### Calculated elastic constant C13 and elastic constant C44 for crystals that contain tin

So what's in the table: 11 crystals that contain tin, with elastic constant C13 and elastic constant C44 for each, worked out using PBEsol in the unnamed code.

| crystal | C13 (GPa) | C44 (GPa) |
|---|---|---|
| Mg2SiSnN4 (I-4) | 130.14 | 123.2 |
| InNi6Sn (P-6m2) | 123.81 | 61.2 |
| IrSn (P6/mmm) | 92.30 | 70.8 |
| Ni3Sn2Sb (P6/mmm) | 87.16 | 61.5 |
| BaSrHfSnO6 (P4_2/mmc) | 83.21 | 88.1 |
| ZnCdSn2O6 (R3) | 76.27 | 37.8 |
| TiSi8SnC10 (R3m) | 75.62 | 65.8 |
| InAuSn2 (P4/mmm) | 66.29 | 14.3 |
| BaSnO2 (P4mm) | 46.66 | 37.7 |
| Sn2PbSe2S (P3m1) | 43.93 | 50.5 |
| ZrSn3Se8 (R-3m) | 19.21 | 15.1 |

Of all the crystals listed, Mg2SiSnN4 comes out with the highest elastic constant C44, 123.2 GPa, while InAuSn2 has the lowest, 14.3 GPa. Roughly speaking, crystals with a higher elastic constant C44 tend to have a higher elastic constant C13 too. One exception is BaSrHfSnO6 against InNi6Sn: BaSrHfSnO6 has the higher elastic constant C44 (88.1 GPa versus 61.2 GPa), but its elastic constant C13 is lower, 83.21 GPa versus 123.81 GPa.